## Density and volume per atom of crystals that contain indium

Collected below are 9 crystals that contain indium and their density and volume per atom, each value the result of a PBEsol calculation in VASP.

| crystal | structure | density (g/cm³) | volume per atom (Å³) |
|---|---|---|---|
| Zr2InSi | P6_3/mmc | 6.226 | 21.695 |
| In5BiSb4 | Imm2 | 5.973 | 35.309 |
| GaIn3Bi4 | Pmm2 | 9.164 | 28.315 |
| Al3InAs2P2 | P-4m2 | 3.709 | 22.806 |
| Mg6InCd | P-6m2 | 3.584 | 21.605 |
| Al2InFe3Co6 | Immm | 8.184 | 11.665 |
| InTlPt | half-Heusler | 12.530 | 22.719 |
| In8As5P3 | Amm2 | 5.298 | 27.154 |
| InHgPt | P3m1 | 13.037 | 21.674 |

Looking at volume per atom alone, In5BiSb4 leads with 35.309 Å³, and Al2InFe3Co6 trails with 11.665 Å³. As for density and volume per atom, the table gives no sign that one tracks the other. The rule behind every density here is short. Take the mean atomic mass in u, divide it by the volume per atom in Å³, and multiply by 1.6605 to get g/cm³.